Calculated mean nearest-neighbour distance and surface energy of films with (0001) faces

The following table summarizes the mean nearest-neighbour distance and surface energy of 10 films with (0001) faces, as calculated with MACE at the MACE-MPA-0 level.

\begin{tabular}{lrrrr}
\hline
crystal & crystal structure & film & mean nearest-neighbour distance (Å) & surface energy (J/m²) \\
\hline
PaPt3(0001) & P6\_3/mmc & 5.0 Å & 2.870 & 1.235 \\
Na3Bi(0001) & P6\_3/mmc & 9.6 Å & 3.193 & 0.206 \\
Si3N4(0001) & P6\_3/m & 5.8 Å & 1.670 & 2.603 \\
MgGeO3(0001) & R-3 & 4.6 Å & 1.920 & 1.056 \\
Rh(0001) & hcp & 10.8 Å & 2.712 & 1.831 \\
Gd2O3(0001) & P-3m1 & 5.8 Å & 2.322 & 0.790 \\
MoSn2(0001) & P6\_222 & 9.8 Å & 2.828 & 0.760 \\
TaGe2(0001) & P6\_222 & 6.7 Å & 2.699 & 1.505 \\
Na3Sb(0001) & P6\_3/mmc & 14.3 Å & 3.127 & 0.248 \\
Co(0001) & hcp & 15.8 Å & 2.452 & 2.272 \\
\hline
\end{tabular}

In most cases, the surface energy is lower where the mean nearest-neighbour distance is larger. A deviation is observed for Rh(0001) compared with MgGeO3(0001). Its mean nearest-neighbour distance is larger (2.712 Å against 1.920 Å), but its surface energy (1.831 J/m²) is higher than that of MgGeO3(0001) (1.056 J/m²).

A further exception is found for PaPt3(0001) and Gd2O3(0001). Although the mean nearest-neighbour distance of PaPt3(0001) is larger (2.870 Å against 2.322 Å), its surface energy is higher (1.235 J/m² against 0.790 J/m²). The smallest mean nearest-neighbour distance is obtained for Si3N4(0001), with 1.670 Å, and the largest for Na3Bi(0001), with 3.193 Å.